This table gathers calculated formation energy, band gap and mean nearest-neighbour distance for 14 crystals that contain oxygen. The calculations were done in VASP 6.6.1 with r2SCAN. Whether all of these crystals can be made is not something these calculations can answer, and some of them have so far only been described on paper.

| crystal | structure | formation energy (eV/atom) | band gap (eV) | mean nearest-neighbour distance (Å) |
|---|---|---|---|---|
| Na2MgC2O6 | R-3 | -2.08 | 5.2 | 1.55 |
| MgSiO3 | Cm | -2.75 | 2.1 | 1.73 |
| NbVO5 | C2/m | -2.66 | 1.3 | 1.78 |
| Mg4HfSiO8 | F-43m | -3.18 | 5.2 | 1.87 |
| CaMoSnO6 | P312 | -2.33 | 2.4 | 1.99 |
| AlInCdO4 | Imma | -2.19 | 2.0 | 2.00 |
| YNbO4 | I-4m2 | -3.38 | 2.3 | 2.01 |
| HfTiPb2O6 | Imm2 | -2.71 | 2.7 | 2.04 |
| YSc3Al2O9 | P3m1 | -3.37 | 3.3 | 2.06 |
| CsNaNb2O6 | P4/mmm | -2.63 | 1.8 | 2.18 |
| Sr2TaSnO6 | P4/mmm | -2.76 | 0.0 | 2.18 |
| Zn4Bi2O | I4/mmm | -0.12 | 0.0 | 2.28 |
| SrCd3O4 | Pm-3m | -1.66 | 0.2 | 2.42 |
| Y4As2O3 | P-6m2 | -2.64 | 0.0 | 2.45 |

Of the crystals in the table, Y4As2O3 has the largest mean nearest-neighbour distance, at 2.45 Å, and Na2MgC2O6 has the smallest mean nearest-neighbour distance, at 1.55 Å. Crystals with a larger band gap mostly have a smaller mean nearest-neighbour distance. Not every pair fits. YSc3Al2O9 has a band gap of 3.3 eV and NbVO5 one of 1.3 eV, so the band gap of YSc3Al2O9 is larger, but the mean nearest-neighbour distance of YSc3Al2O9 is larger: 2.06 Å, compared with 1.78 Å for NbVO5.